The change in volume per atom and distance to the site's neighbours of 13 point defects in crystals that contain oxygen were computed with PET-OMat-S in UPET. The table collects the results.

```
crystal     crystal structure                                           defect  change in volume (%)  mean distance to neighbours (Å)
ZnO               zinc blende                                         6.25% Pb                   3.6                            2.347
NbGa2SbO8                  Cm                       Sn-doped, cell of 48 atoms                   1.5                            2.091
Ge2N2O                 Cmc2_1                       In-doped, cell of 40 atoms                   1.7                            2.077
MgZnO2                  P-4m2  12.5% In, +2% biaxial strain in the (001) plane                   2.3                            2.123
LaCuSeO                P4/nmm                                           25% Sr                   3.0                            2.473
GeSn3O8                  Cmmm                       Ga-doped, cell of 24 atoms                  −1.7                            2.026
LaYO3                   P-3m1                                          5.56% N                   0.6                            2.288
HfV2MoO8                 Cmmm                       Nb-doped, cell of 24 atoms                   2.9                            2.013
HfTi3O8                  P2/m                       Nb-doped, cell of 24 atoms                   2.1                            2.028
Mg2ZnO3                 P-3m1                       Bi-doped, cell of 24 atoms                   8.8                            2.371
HfO2                 P4_2/nmc                                           25% Fe                  −1.4                            1.915
Al2Ga2SnO8               C2/m                                         4.17% Cl                   3.4                            2.436
ZrTi2Pb3O9               P4mm                       Li-doped, cell of 30 atoms                  −0.8                            2.038
```

Of all entries, Bi-doped Mg2ZnO3 has the largest change in volume per atom (8.8 %). Ga-doped GeSn3O8 has the smallest (−1.7 %). The change in volume per atom and the distance to the site's neighbours tend to rise together. An exception is Nb-doped HfV2MoO8. Its change in volume per atom is larger than that of LaYO3 with 5.56% N (2.9 % against 0.6 %), but its distance to the site's neighbours is smaller: 2.013 Å against 2.288 Å. For the 3 crystals that contain zinc, the mean change in volume per atom is 4.9 %, against 1.1 % for the rest.